For this exercise I calculated the volumes per atom of 11 crystals that contain tungsten with PBEsol, running the unnamed code, and collected the results in the table below. The mean atomic mass in the table is not a result of the calculations. It follows from the formula alone.

| crystal | structure | volume per atom (Å³) | mean atomic mass (u) |
|---|---|---|---|
| Ti2VWO8 | Pm | 10.43 | 38 |
| WSiO5 | Amm2 | 11.40 | 42 |
| WMoO6 | P2_1 | 13.80 | 47 |
| Zr3WO8 | P-4m2 | 10.65 | 49 |
| Na3W4O12 | Im-3m | 12.05 | 52 |
| TaWSi2C4 | P222_1 | 11.83 | 59 |
| VWSi2Ge2 | Amm2 | 13.79 | 73 |
| TaWC2 | R-3m | 10.57 | 97 |
| WSi | WC type | 14.66 | 106 |
| GaW4Se8 | F-43m | 19.92 | 111 |
| W3Mo4 | R-3m | 15.89 | 134 |

A higher mean atomic mass tends to come with a larger volume per atom here, although the pattern is not strict. Compare TaWC2 with WMoO6: with mean atomic mass values of 97 u and 47 u, the mean atomic mass of TaWC2 is higher. Its volume per atom, however, is smaller, at 10.57 Å³ against 13.80 Å³.